Results for sheets that contain sulfur: mean nearest-neighbour distance, energy above the bulk, density of states near the Fermi level and layer spacing

The table gives mean nearest-neighbour distance, energy above the bulk, density of states near the Fermi level and layer spacing for 9 sheets that contain sulfur, calculated with r2SCAN+D3(BJ) in VASP 6.6.1.

| crystal | form | mean nearest-neighbour distance (Å) | energy above the bulk (J/m²) | DOS within 0.2 eV of the Fermi level (states/eV per atom) | layer spacing (Å) |
|---|---|---|---|---|---|
| NbWTe2S2 | 2 layers | 2.525 | 0.545 | 0.6 | 6.4469 |
| TaSeS | 2 layers | 2.510 | 0.457 | 0.8 | 6.2983 |
| TaSnSe2S2 | 2 layers | 2.523 | 0.339 | 0.4 | 5.9909 |
| ReW2S6 | 2 layers | 2.391 | 0.492 | 0.5 | 6.1406 |
| NbWS4 | 2 layers | 2.417 | 0.490 | 0.4 | 6.1197 |
| TaS2 | 5 layers | 2.465 | 0.486 | 0.5 | 5.9289 |
| SnTeS | 3 layers | 2.727 | 0.327 | 0.2 | 6.2997 |
| TaSnS4 | 2 layers | 2.482 | 0.361 | 0.4 | 5.8066 |
| TiSnSe2S2 | 2 layers | 2.511 | 0.340 | 0.2 | 6.0528 |

The energy above the bulk ranges from 0.327 J/m² for SnTeS to 0.545 J/m² for NbWTe2S2. Crystals with a higher energy above the bulk mostly have a higher density of states near the Fermi level as well. One exception: ReW2S6 has a higher energy above the bulk than TaSeS, 0.492 J/m² against 0.457 J/m², but a lower density of states near the Fermi level, 0.5 states/eV per atom against 0.8 states/eV per atom. Taking the 4 crystals that contain tin, the energy above the bulk averages 0.342 J/m², against 0.494 J/m² for the remainder.